We report here the density and lattice parameter c of 10 crystals of the NiAs type that contain germanium, as calculated at the PET-OMat-S level in UPET.

| crystal | density (g/cm³) | c (Å) |
|---|---|---|
| GeSn | 6.262 | 7.02 |
| ZrGe | 6.306 | 6.85 |
| FeGe | 7.961 | 6.79 |
| HfGe | 9.941 | 6.71 |
| RuGe | 9.223 | 6.28 |
| PdGe | 8.596 | 5.62 |
| SiGe | 4.540 | 5.61 |
| RhGe | 8.994 | 5.58 |
| CoGe | 7.941 | 5.09 |
| NiGe | 7.707 | 4.94 |

The data show no consistent trend linking the lattice parameter c to the density. The highest density in the table is that of HfGe (9.941 g/cm³), and the lowest is that of SiGe (4.540 g/cm³). With densities of 7.961 g/cm³ and 7.941 g/cm³, FeGe and CoGe are nearly matched, but the lattice parameter c of FeGe is 6.79 Å and that of CoGe is 5.09 Å.